Table of lattice parameter b and density of states near the Fermi level for a set of crystals of space group F222

For this screening we calculated the lattice parameter b and density of states near the Fermi level of 11 crystals of space group F222 using PBEsol as implemented in SIESTA, and the results are collected in the table.

```
crystal      b (Å)  DOS within 0.2 eV of the Fermi level (states/eV per atom)
ScNbGe4     8.7522                                                      0.349
ZrTiSi2Ge2  8.5924                                                      0.350
ScNbSi4     8.3945                                                      0.351
ScNbSn4     9.4472                                                      0.415
ScVGe4      8.6092                                                      0.427
LuVGe4      8.7312                                                      0.442
HfNiSi2Ge2  8.0892                                                      0.562
ZrNiSi2Ge2  8.1204                                                      0.575
TiNiSi2Ge2  7.9861                                                      0.612
ScNbGa4     8.1569                                                      0.715
VNiSi2Ge2   7.8737                                                      0.795
```

The density of states near the Fermi level and the lattice parameter b pull in opposite directions. A higher density of states near the Fermi level usually means a smaller lattice parameter b. An exception to this trend shows up with LuVGe4 and ScNbSi4. Although LuVGe4 has the higher density of states near the Fermi level of the two (0.442 states/eV per atom against 0.351 states/eV per atom), its lattice parameter b is larger, at 8.7312 Å against 8.3945 Å. No steady group trend appears in ScNbSi4 0.351 states/eV per atom, ScNbGe4 0.349 states/eV per atom, ScNbSn4 0.415 states/eV per atom. The density of states near the Fermi level goes up at some steps and down at others. Averaged over the 4 crystals that contain nickel, the density of states near the Fermi level is 0.636 states/eV per atom. For the others it is 0.436 states/eV per atom.

Not every crystal here is known to be makeable. Calculations of this kind can't settle that, and some exist only on paper.